# Calculated defect formation energy and maximum shift of a host atom of nitrogen interstitials in crystals that contain carbon

For 18 nitrogen interstitials in crystals that contain carbon we calculated the defect formation energy and maximum shift of a host atom with PBEsol, running VASP, and the results are summarised below.

| crystal | crystal structure | defect | defect formation energy (eV) | max. shift of a host atom (Å) |
|---|---|---|---|---|
| TaNbC2 | R-3m | N interstitial, cell of 29 atoms | 3.6 | 0.21 |
| HfNbCN | P-6m2 | N interstitial, cell of 33 atoms | 2.8 | 0.66 |
| LiC6 | P6/mmm | N interstitial, cell of 43 atoms | 4.7 | 0.60 |
| HfTa4C5 | C2/m | N interstitial, cell of 31 atoms | 3.6 | 0.19 |
| WC | WC type | N interstitial, −1.5% biaxial strain in the (0001) plane, cell of 37 atoms | 4.3 | 0.60 |
| TaVC2 | P4/mmm | N interstitial, cell of 33 atoms | 3.6 | 0.37 |
| Nb2CN | P-3m1 | N interstitial, cell of 37 atoms | 3.5 | 0.60 |
| Ta4ZnSiC2 | P-6m2 | N interstitial, cell of 33 atoms | -1.0 | 0.15 |
| Ta3Nb2C5 | C2/m | N interstitial, cell of 31 atoms | 3.7 | 0.28 |
| ZrTiInC | P-6m2 | N interstitial, cell of 33 atoms | -0.2 | 0.42 |
| Hf2CN | R-3m | N interstitial, cell of 29 atoms | 2.5 | 0.19 |
| RbC2N3 | Pbcm | N interstitial, cell of 25 atoms | 2.4 | 0.76 |
| Nb2CO | R-3m | N interstitial, cell of 29 atoms | -0.3 | 0.57 |
| NbC | I4/mmm | N interstitial, +1.6% biaxial strain in the (001) plane, cell of 33 atoms | 2.9 | 0.24 |
| Zr2InC | P6_3/mmc | N interstitial, cell of 33 atoms | -0.3 | 0.41 |
| VC | rock salt | N interstitial, cell of 33 atoms | 4.1 | 0.28 |
| Al8BC5 | R-3m | N interstitial, cell of 43 atoms | -1.3 | 0.41 |
| In4CN3 | Pm-3m | N interstitial, cell of 33 atoms | 0.3 | 0.56 |

The N interstitial in RbC2N3 has the largest maximum shift of a host atom in the table (0.76 Å), and the N interstitial in Ta4ZnSiC2 the smallest maximum shift of a host atom (0.15 Å). The values give no clear sign that defect formation energy and maximum shift of a host atom are connected in this set. The mean maximum shift of a host atom is 0.24 Å for the 5 crystals that contain tantalum and 0.48 Å for the others. Only neutral defects are considered, and atoms are exchanged with the pure elements.